The data cover 14 sheets that contain sulfur. For each one the table gives the energy above the bulk, minimum direct gap and mean nearest-neighbour distance. We calculated them with LDA, using CP2K.

| crystal | form | energy above the bulk (J/m²) | minimum direct gap (eV) | mean nearest-neighbour distance (Å) |
|---|---|---|---|---|
| BiSbS3 | 3 layers | 0.28 | 0.3 | 2.7246 |
| LaBiS2O | 2 layers | 0.53 | 0.6 | 2.5004 |
| YBiSe2S | 2 layers | 0.35 | 0.6 | 2.7540 |
| Sn3Se4S2 | 2 layers | 0.21 | 0.7 | 2.6226 |
| As2Te2S | 3 layers | 0.23 | 0.9 | 2.7264 |
| BiSbTe2S | single layer | 0.39 | 0.9 | 2.9088 |
| Sb4Se3S3 | 2 layers | 0.34 | 1.0 | 2.5777 |
| ZrS3 | 2 layers | 0.25 | 1.0 | 2.3215 |
| GaInS2 | 3 layers | 0.20 | 1.1 | 2.4129 |
| SnS2 | 5 layers | 0.21 | 1.4 | 2.5547 |
| Ga2SeS | 3 layers | 0.16 | 1.4 | 2.3780 |
| Mo4Te2SeS5 | single layer | 0.29 | 1.5 | 2.4433 |
| GaS | 3 layers | 0.17 | 1.9 | 2.3133 |
| Al2SeS | 2 layers | 0.15 | 2.4 | 2.3620 |

LaBiS2O has the highest energy above the bulk in the table, 0.53 J/m². Al2SeS has the lowest energy above the bulk, 0.15 J/m². Crystals with a larger minimum direct gap mostly have a lower energy above the bulk. There are exceptions.

Compare Mo4Te2SeS5 and Sn3Se4S2. Mo4Te2SeS5 has the larger minimum direct gap, 1.5 eV against 0.7 eV. But its energy above the bulk is higher, 0.29 J/m² against 0.21 J/m². BiSbTe2S and BiSbS3 also break the trend. Minimum direct gap: 0.9 eV for BiSbTe2S, 0.3 eV for BiSbS3. Energy above the bulk: 0.39 J/m² for BiSbTe2S, 0.28 J/m² for BiSbS3. So BiSbTe2S has the larger minimum direct gap but the higher energy above the bulk. The 4 crystals that contain bismuth have a mean energy above the bulk of 0.39 J/m². The others have a mean of 0.22 J/m².